The layer spacing, mean nearest-neighbour distance and energy above the bulk below were calculated for 9 sheets that contain chlorine with SevenNet-l3i5+D3(BJ), using SevenNet.

```
crystal        form  layer spacing (Å)  mean nearest-neighbour distance (Å)  energy above the bulk (J/m²)
Zr2BrN2Cl  3 layers               9.46                                2.374                         0.295
ZrNCl      2 layers               9.21                                2.347                         0.310
InBiPCl    2 layers               7.56                                2.813                         0.594
BiTeCl     3 layers               6.29                                2.983                         0.277
LiBiCl4    3 layers               5.93                                2.628                         0.170
Hf2PS2Cl   2 layers               5.92                                2.525                         0.381
CdCl2      3 layers               5.81                                2.656                         0.204
MgCl2      2 layers               5.71                                2.504                         0.201
In2NCl     2 layers               5.43                                2.213                         0.403
```

The largest mean nearest-neighbour distance belongs to BiTeCl (2.983 Å), the smallest to In2NCl (2.213 Å). In this table, mean nearest-neighbour distance and energy above the bulk show no clear relation. Mean nearest-neighbour distance barely separates Hf2PS2Cl from MgCl2 (2.525 Å, 2.504 Å). Energy above the bulk does: 0.381 J/m² against 0.201 J/m².